A survey of band gaps in crystals of space group R-3m that contain nitrogen

For 15 crystals of space group R-3m that contain nitrogen, the band gaps were calculated with WC, using FLEUR MaX-R8.1. The results are collected in the table that follows. Before these calculations, the structures were relaxed with a different method, PBEsol. The mean atomic mass is included for reference. It depends only on the formula and not on any calculation.

| crystal | mean atomic mass (u) | band gap (eV) |
|---|---|---|
| Hf3Ti2N5 | 70.1 | 0.00 |
| Zr2Hf2TiN5 | 65.7 | 0.00 |
| Nb2CN | 53.0 | 0.00 |
| ZrMoN2 | 53.8 | 0.00 |
| Y2ScAlN4 | 38.2 | 0.20 |
| Sc4InN5 | 36.5 | 0.40 |
| Ga4InN5 | 46.4 | 0.41 |
| GaInN2 | 53.1 | 0.50 |
| Y2ScGaN4 | 43.6 | 0.52 |
| Y2ScInN4 | 49.2 | 0.77 |
| Y2In5N7 | 60.7 | 0.79 |
| Ba2NCl | 81.0 | 0.90 |
| YSc2Ga2N5 | 38.8 | 0.91 |
| YInN2 | 57.9 | 1.66 |
| InAlN2 | 42.5 | 1.93 |

In the series Y2ScAlN4 0.20 eV, Y2ScGaN4 0.52 eV, Y2ScInN4 0.77 eV, only one element changes, moving down a group of the periodic table, and the band gap rises at every step. The mean atomic mass does not appear to follow the band gap in any recognisable way here. The 7 crystals that contain indium have a mean band gap of 0.92 eV, the others one of 0.32 eV. Ba2NCl and YSc2Ga2N5 have nearly the same band gap, 0.90 eV and 0.91 eV, but clearly different mean atomic masses: 81.0 u and 38.8 u.